Results for crystals of space group Pnma: shear modulus and Debye temperature

Using the unnamed code at the PBEsol level, the shear modulus and Debye temperature were computed for 11 crystals of space group Pnma, and the table below reports them.

```json
[
  {"crystal": "Bi2SeS2", "shear modulus (GPa)": 13.8, "elastic Debye temperature (K)": 156},
  {"crystal": "NiSi", "shear modulus (GPa)": 85.5, "elastic Debye temperature (K)": 547},
  {"crystal": "YScO3", "shear modulus (GPa)": 86.2, "elastic Debye temperature (K)": 601},
  {"crystal": "Sc2O3", "shear modulus (GPa)": 81.3, "elastic Debye temperature (K)": 652},
  {"crystal": "Al2Ru", "shear modulus (GPa)": 88.0, "elastic Debye temperature (K)": 521},
  {"crystal": "AgSbSe", "shear modulus (GPa)": 11.4, "elastic Debye temperature (K)": 152},
  {"crystal": "IrGe", "shear modulus (GPa)": 63.4, "elastic Debye temperature (K)": 284},
  {"crystal": "Y2O3", "shear modulus (GPa)": 74.3, "elastic Debye temperature (K)": 504},
  {"crystal": "LaScSe3", "shear modulus (GPa)": 31.3, "elastic Debye temperature (K)": 269},
  {"crystal": "TiO2", "shear modulus (GPa)": 24.7, "elastic Debye temperature (K)": 399},
  {"crystal": "ThPd", "shear modulus (GPa)": 21.2, "elastic Debye temperature (K)": 157}
]
```

For most pairs of crystals in the table, the one whose Debye temperature is higher also has the higher shear modulus. A counterexample appears with Sc2O3 and Al2Ru: with 652 K against 521 K, Sc2O3 has the higher Debye temperature, and still its shear modulus is lower, at 81.3 GPa compared with 88.0 GPa. Averaged over the 3 crystals that contain selenium, the shear modulus is 18.8 GPa. For the rest of the table the mean is 65.6 GPa. The highest shear modulus in this set belongs to Al2Ru (88.0 GPa), and the lowest shear modulus belongs to AgSbSe (11.4 GPa).